Density and maximum atomic spin moment in crystals that contain palladium

Here we look at 9 crystals that contain palladium. The table shows their density and maximum atomic spin moment. We calculated these values with PBEsol, using SIESTA.

```
crystal     structure  density (g/cm³)  max. spin moment of an atom (μB)
Li3Fe3PdO8       R-3m            4.779                               3.9
MnFePd2         I-4m2            9.754                               3.8
FePd           P4/mmm           10.200                               3.0
FeCo2Pd        I4/mmm            9.854                               2.8
CoPd5            C2/m           11.714                               2.2
Co3Pd2           C2/m           10.562                               1.8
Co2Pd          I4/mmm           10.406                               1.7
Ni2PdPt          C2/m           13.535                               0.8
NiAg2Pd          Pmmm           10.805                               0.4
```

Which crystal has the highest density? The answer is Ni2PdPt, with 13.535 g/cm³. The lowest density is found for Li3Fe3PdO8, with 4.779 g/cm³. The maximum atomic spin moment and the density tend to move in opposite directions. Where the maximum atomic spin moment is larger, the density is usually lower. A few crystals may not follow this. Here is one exception. The maximum atomic spin moment of CoPd5 is 2.2 μB, and that of Co2Pd is 1.7 μB. So CoPd5 has the larger maximum atomic spin moment. But the density of CoPd5 is higher: 11.714 g/cm³, compared with 10.406 g/cm³ for Co2Pd.